### Results for point defects in crystals that contain molybdenum: maximum shift of a host atom and gap between filled and empty levels

Calculations with r2SCAN+D3(BJ), performed in VASP 6.6.1, provide the maximum shift of a host atom and gap between filled and empty levels of the 19 point defects in crystals that contain molybdenum tabulated below.

| crystal | crystal structure | defect | max. shift of a host atom (Å) | gap between filled and empty levels (eV) |
|---|---|---|---|---|
| WMoS4 | P-6m2 | O interstitial, cell of 25 atoms | 0.750 | 0.804 |
| Mo4TeSeS6 | Cm | Mo vacancy (site 4 of 4), cell of 23 atoms | 0.479 | 0.000 |
| MoSeS | P-3m1 | S-on-Mo antisite (next to 6 Se), cell of 36 atoms | 0.214 | 0.000 |
| Mo4Se7S | P3m1 | Se-on-Mo antisite (site 1 of 4), cell of 36 atoms | 0.202 | 0.000 |
| WMoSe3S | P3m1 | S-on-W antisite, cell of 24 atoms | 0.185 | 0.059 |
| W2Mo2Se3S5 | P3m1 | Mo vacancy (site 2 of 2), cell of 35 atoms | 0.183 | 0.000 |
| WMo3Se4S4 | P3m1 | Mo vacancy (site 1 of 3), cell of 35 atoms | 0.180 | 0.000 |
| WMoSe2S2 | P3m1 | Mo vacancy (next to 3 S and 3 Se), cell of 35 atoms | 0.173 | 0.000 |
| WMoTeSe3 | P3m1 | Se vacancy (site 1 of 3), cell of 23 atoms | 0.087 | 0.417 |
| W2MoTeS5 | Cm | S vacancy (site 1 of 5), cell of 26 atoms | 0.082 | 0.444 |
| Mo4SeS7 | P3m1 | S vacancy (site 5 of 7), cell of 35 atoms | 0.080 | 0.291 |
| Mo4Te2Se3S3 | Pm | Te-on-Se antisite (site 3 of 3), cell of 24 atoms | 0.063 | 0.675 |
| Mo4Te3SeS4 | Pm | Se-on-Te antisite (site 3 of 3), cell of 24 atoms | 0.049 | 0.874 |
| WMoTeS3 | P3m1 | S-on-Te antisite, cell of 24 atoms | 0.044 | 0.638 |
| WMo3SeS7 | Cm | Se-on-S antisite (site 7 of 7), cell of 24 atoms | 0.033 | 0.967 |
| Mo2Se3S | P3m1 | Se-on-S antisite, cell of 24 atoms | 0.029 | 0.904 |
| TaReMo2S8 | Pmm2 | Ta-on-Mo antisite (site 2 of 2), cell of 24 atoms | 0.029 | 0.000 |
| WMo3S8 | Pmm2 | W-on-Mo antisite (site 1 of 3), cell of 24 atoms | 0.006 | 0.998 |
| WMoSe4 | P-3m1 | W-on-Mo antisite, cell of 36 atoms | 0.004 | 1.026 |

Crystals with a larger maximum shift of a host atom tend to have a smaller gap between filled and empty levels, although the relation is not strict. Against this tendency, the O interstitial in WMoS4 has a larger maximum shift of a host atom than the Ta-on-Mo antisite in TaReMo2S8 (0.750 Å and 0.029 Å) but a larger gap between filled and empty levels (0.804 eV and 0.000 eV).